This entry collects Poisson's ratio, density and transverse speed of sound for 14 crystals that contain tellurium. The values come from PBE calculations carried out in VASP 6.6.1.

| crystal | structure | Poisson's ratio | density (g/cm³) | transverse speed of sound (km/s) |
|---|---|---|---|---|
| ZnHg2Te2S | P3m1 | 0.4115 | 6.70 | 1.0 |
| Cd4TeS3 | Pmm2 | 0.3491 | 4.93 | 1.8 |
| Cd2TeSe | P3m1 | 0.3454 | 5.43 | 1.6 |
| Mg3TeSeS | P3m1 | 0.3370 | 3.10 | 2.2 |
| HgCdTe2 | R3m | 0.3333 | 6.45 | 1.4 |
| ZnCd3Te2Se2 | Cm | 0.3313 | 5.44 | 1.7 |
| Zn5TeC2 | P-62m | 0.3097 | 5.81 | 2.3 |
| Zn3CdTe2Se2 | Fmm2 | 0.3038 | 5.35 | 2.0 |
| MgPbTeSe | R3m | 0.2808 | 6.46 | 1.9 |
| CaTiTeO2 | P4/mmm | 0.2711 | 4.49 | 3.3 |
| GaTlTe2 | I4/mcm | 0.2683 | 6.79 | 1.3 |
| RbKLa2Te4 | C2/m | 0.2596 | 4.65 | 1.7 |
| GeSn2Te2Se | P3m1 | 0.2504 | 5.97 | 1.8 |
| Te5Se | P2 | 0.2290 | 5.84 | 1.5 |

In this table there is no clear relation between the transverse speed of sound and the Poisson's ratio.

Whether each of these crystals can actually be made is not settled by such calculations. Some are known only on paper.